### Work function and density of states near the Fermi level for a set of films that contain phosphorus

We report the work function and density of states near the Fermi level of 8 films that contain phosphorus, calculated at the PW91 level with VASP 6.6.1. Geometry relaxation had been carried out with PBE before these calculations.

| crystal | crystal structure | film | work function (eV) | DOS within 0.2 eV of the Fermi level (states/eV per atom) |
|---|---|---|---|---|
| WP2(010) | Cmc2_1 | 22.4 Å | 5.0 | 0.29 |
| WP(100) | – | 9 Å, P at the surface | 5.0 | 0.57 |
| W3P2N(100) | – | 9 Å, N at the surface | 4.8 | 0.59 |
| W3P2C(100) | – | 9 Å, C at the surface | 5.0 | 0.62 |
| W3SbP2(100) | – | 9 Å, Sb at the surface | 4.8 | 0.63 |
| Ru2SbP(010) | Pmn2_1 | 19.4 Å | 4.4 | 0.70 |
| MoP(11-20) | WC type | 6.5 Å | 4.6 | 0.79 |
| TaNbAsP(010) | Imm2 | 5.2 Å | 4.5 | 0.98 |

In general, density of states near the Fermi level falls as work function rises in this set. For W3P2C(100) and W3P2N(100), the trend is reversed: 5.0 eV against 4.8 eV in work function, but 0.62 states/eV per atom against 0.59 states/eV per atom in density of states near the Fermi level, so the density of states near the Fermi level of W3P2C(100) is higher.